### Computed densities of states near the Fermi level for a set of crystals of space group Cmmm

For 18 crystals of space group Cmmm, the densities of states near the Fermi level were calculated with PW91, using GPAW 26.7.0. The results are given in the table below. The crystal structures had been relaxed with PBE before these calculations were run. Unlike the other columns, the mean atomic mass comes from the formula alone, not from the calculations.

```
crystal    mean atomic mass (u)  DOS within 0.2 eV of the Fermi level (states/eV per atom)
TiVSi2                     38.7                                                       0.65
Fe7Co                      56.2                                                       0.91
BaHfInGe2                 115.2                                                       0.39
Mn2AlB2                    31.7                                                       0.57
TiAl2                      33.9                                                       0.44
Fe4Co3Pt                   74.4                                                       0.98
BaHfInSn2                 133.6                                                       0.65
TaAg                      144.4                                                       0.69
HfTiN                      80.1                                                       0.46
ZrHfN                      94.6                                                       0.46
Fe7Pt                      73.2                                                       0.93
TiIrO4                     50.7                                                       0.38
HfWN                      125.4                                                       0.66
HfTiSi2                    70.6                                                       0.53
ZrTiSi2                    48.8                                                       0.56
TaNbO4                     56.3                                                       0.49
MgPdF4                     34.5                                                       0.89
TaWO4                      71.5                                                       0.51
```

Knowing the density of states near the Fermi level of a crystal in this table says little about its mean atomic mass. TiVSi2 and HfWN have nearly the same density of states near the Fermi level (0.65 states/eV per atom and 0.66 states/eV per atom), yet their values of mean atomic mass differ clearly: 38.7 u and 125.4 u. Splitting the table by whether the crystals contain iron gives 3 crystals with a mean density of states near the Fermi level of 0.94 states/eV per atom, and a mean of 0.56 states/eV per atom for the rest.